Below are 11 films that contain titanium. For each, work function, density of states near the Fermi level and surface energy were calculated with PBEsol, using GPAW 26.7.0.

| crystal | crystal structure | film | work function (eV) | DOS within 0.2 eV of the Fermi level (states/eV per atom) | surface energy (J/m²) |
|---|---|---|---|---|---|
| TiN(001) | rock salt | 14.7 Å | 2.91 | 0.44 | 1.5 |
| HfTiCN(110) | P4/mmm | 6.7 Å | 3.14 | 0.27 | 1.6 |
| TiAlCoCu(110) | P4mm | 4.0 Å | 4.35 | 0.85 | 1.8 |
| Ti3MoN2(100) | Imm2 | 4.1 Å | 3.48 | 0.79 | 2.0 |
| ZrTiSi2(010) | P2_1/m | 7.4 Å | 3.76 | 0.59 | 2.1 |
| Ti2Pd(100) | I4/mmm | 4.6 Å | 3.83 | 1.65 | 2.4 |
| HfTi3N2(010) | Amm2 | 10.4 Å | 3.64 | 0.75 | 2.4 |
| Ti2AlCo4Ag(100) | Cmmm | 12.1 Å | 4.54 | 0.62 | 2.5 |
| Ti2Ni2SiGe(100) | Pmn2_1 | 7.3 Å | 4.50 | 1.03 | 2.6 |
| TiCu(001) | P4/nmm | 5.8 Å | 4.24 | 2.28 | 2.9 |
| Ti5VC6(010) | C2/m | 4.5 Å | 3.90 | 0.50 | 3.9 |

Ti5VC6(010) has the highest surface energy in the table, 3.9 J/m². The lowest surface energy belongs to TiN(001), with 1.5 J/m². Sorted by surface energy, the crystals show a mostly rising work function. A crystal with a higher surface energy usually has a larger work function. HfTi3N2(010) and TiAlCoCu(110) break the trend. The surface energy is higher for HfTi3N2(010) (2.4 J/m²) than for TiAlCoCu(110) (1.8 J/m²). The work function is smaller for HfTi3N2(010) (3.64 eV) than for TiAlCoCu(110) (4.35 eV).